# Calculated minimum direct gap and ionisation energy of films with (0001) faces

This table gives minimum direct gap and ionisation energy for 19 films with (0001) faces. They were computed in GPAW 26.7.0 at the PBE0@PBE level. The crystal structures were relaxed beforehand with PBE.

```
crystal,crystal structure,film,minimum direct gap (eV),ionisation energy (eV)
K3P(0001),P6_3/mmc,15.2 Å,1.48,2.922
Ge15Sb2N18(0001),–,"8 Å, Sb at the surface",1.93,6.026
SiGe(0001),R-3m,"19.4 Å, H-capped",2.18,5.192
Li3Sb(0001),P6_3/mmc,4.2 Å,2.40,3.771
Ge3N4(0001),–,"8 Å, N at the surface",2.58,7.153
Ge15As2N18(0001),–,"8 Å, As at the surface",2.77,6.744
Ge15P2N18(0001),–,"8 Å, P at the surface",2.81,6.969
In2O3(0001),R-3c,9.8 Å,3.35,8.007
Si3N4(0001),P6_3/m,4.4 Å,3.50,7.143
GaInO3(0001),R-3,19.1 Å,3.73,7.839
Si2SeO3(0001),–,"7 Å, Se at the surface",4.26,7.565
ZnSnO3(0001),R-3,9.5 Å,4.41,8.703
GeO2(0001),P3_221,5.8 Å,4.57,9.995
Ga2O3(0001),R-3c,4.5 Å,4.68,7.889
Si2SO3(0001),–,"7 Å, S at the surface",4.85,8.362
Si5S2O8(0001),–,"9 Å, S at the surface",4.90,8.368
Al2O3(0001),R-3c,4.4 Å,5.79,7.300
AlGaO3(0001),R-3,13.4 Å,6.06,8.217
SiO2(0001),P3_121,9.2 Å,6.31,10.171
```

A higher ionisation energy is, as a rule, accompanied by a larger minimum direct gap. The tendency does not hold for ZnSnO3(0001) and Al2O3(0001). Although the ionisation energy of ZnSnO3(0001), 8.703 eV, is higher than that of Al2O3(0001), 7.300 eV, its minimum direct gap of 4.41 eV is smaller than the 5.79 eV of Al2O3(0001). Of the crystals, 11 contain oxygen. Their mean minimum direct gap is 4.81 eV, compared with 2.46 eV for the remainder.